Table of density of states near the Fermi level and work function for films with (001) faces

For 13 films with (001) faces, the table gives the density of states near the Fermi level and work function as calculated with PBEsol using the unnamed plane-wave code.

| crystal | crystal structure | film | DOS within 0.2 eV of the Fermi level (states/eV per atom) | work function (eV) |
|---|---|---|---|---|
| CoCu3(001) | Cmcm | 5.3 Å | 0.915 | 4.8 |
| LuNi4P2(001) | P4_2/mnm | 8.9 Å | 0.734 | 4.4 |
| AuSn4(001) | Ccce | 13.0 Å | 0.471 | 4.2 |
| RhGe(001) | Pnma | 12.9 Å | 0.458 | 4.6 |
| TiSe(001) | Pnma | 9.3 Å | 1.395 | 4.0 |
| TaSi2(001) | – | 8 Å, Si at the surface | 0.383 | 4.2 |
| AlPd4Si3(001) | – | 12 Å, Al at the surface | 0.279 | 4.1 |
| Ni5As2P8(001) | – | 14 Å, As at the surface | 0.214 | 4.9 |
| Sr2VO4(001) | – | 13 Å, Sr at the surface | 0.360 | 1.8 |
| TiSiGe(001) | P2/c | 9.0 Å | 0.571 | 4.7 |
| Hf2Cu(001) | I4/mmm | 11.0 Å | 1.698 | 4.1 |
| NbPt8(001) | I4/mmm | 3.9 Å | 1.149 | 5.6 |
| FeGe(001) | P2_13 | 6.9 Å | 0.924 | 4.5 |

The density of states near the Fermi level and the work function vary here without a clear connection. Of the crystals listed, NbPt8(001) has the largest work function, at 5.6 eV, and Sr2VO4(001) the smallest, at 1.8 eV.